# Computed mean nearest-neighbour distance, surface energy and work function for films with (110) faces

We worked through 12 films with (110) faces in Quantum ESPRESSO, computing the mean nearest-neighbour distance, surface energy and work function of each with PBE, and the results went into the table below.

```
crystal       crystal structure    film  mean nearest-neighbour distance (Å)  surface energy (J/m²)  work function (eV)
Mo5As4(110)                I4/m   6.8 Å                                2.563                    1.1                 4.2
Ta2RuRe(110)            Heusler   9.0 Å                                2.686                    2.6                 4.7
MnNiAs(110)        half-Heusler   4.0 Å                                2.363                    1.3                 4.3
Nb4PBr(110)                P4mm   7.1 Å                                2.597                    1.0                 4.3
IrRu(110)                P4/mmm   7.7 Å                                2.605                    3.1                 5.2
Li2AlPd(110)              F-43m  10.8 Å                                2.565                    1.0                 3.8
NbW6(110)                  C2/m  13.2 Å                                2.678                    3.4                 4.6
NiPdSi(110)        half-Heusler   7.8 Å                                2.352                    1.3                 4.8
ZnNi(110)                P4/mmm   3.8 Å                                2.452                    1.5                 4.4
PdSn4(110)                 Ccce   8.6 Å                                2.742                    0.5                 4.2
MnPtSb(110)        half-Heusler   4.4 Å                                2.568                    1.0                 4.4
MnNi2(110)               I4/mmm   5.6 Å                                2.460                    1.9                 4.5
```

NbW6(110) stood out with the highest surface energy of the set, 3.4 J/m², and PdSn4(110) with the lowest surface energy, 0.5 J/m². When we lined up work function against surface energy, the crystals with a larger work function mostly had a higher surface energy too, though not in every case.

An exception we marked was NiPdSi(110). Its work function of 4.8 eV was larger than the 4.5 eV of MnNi2(110), but its surface energy of 1.3 J/m² came out lower than the 1.9 J/m² of MnNi2(110). Among the 3 crystals that contain palladium, the average surface energy was 0.9 J/m², against 1.9 J/m² among all the others.